Using SIESTA 5.4.2 and LDA, the lattice parameter b, density of states near the Fermi level and density were calculated for 9 crystals of space group F222, as listed in the table below.

```
crystal      b (Å)  DOS within 0.2 eV of the Fermi level (states/eV per atom)  density (g/cm³)
ScTaIn2As2  9.0627                                                      0.466             9.02
ScTaCd2As2  8.8911                                                      0.748             9.20
ScTaGa2As2  8.7055                                                      0.388             8.74
ScTaAl2As2  8.7033                                                      0.442             7.27
SnPb        8.4227                                                      0.525             9.42
TiNbSi4     8.2010                                                      0.251             5.05
TiTaSi4     8.1841                                                      0.248             6.85
TiMoSi4     8.1161                                                      0.358             5.35
VSiGe       8.0968                                                      0.600             6.38
```

The lattice parameter b ranges from 8.0968 Å for VSiGe up to 9.0627 Å for ScTaIn2As2. As a rule, the density and the lattice parameter b go up together here, though not in every case. SnPb and ScTaIn2As2 go against this: SnPb has a density of 9.42 g/cm³ and ScTaIn2As2 one of 9.02 g/cm³, but the lattice parameter b is 8.4227 Å for SnPb and 9.0627 Å for ScTaIn2As2, so that of SnPb is smaller. VSiGe and TiNbSi4 are a further exception. VSiGe has the higher density (6.38 g/cm³ against 5.05 g/cm³), yet its lattice parameter b is smaller (8.0968 Å against 8.2010 Å). In the series ScTaAl2As2 8.7033 Å, ScTaGa2As2 8.7055 Å, ScTaIn2As2 9.0627 Å, only one element changes, moving down its group, and the lattice parameter b goes up at every step. The 4 crystals that contain scandium have a mean lattice parameter b of 8.8407 Å, the others one of 8.2041 Å.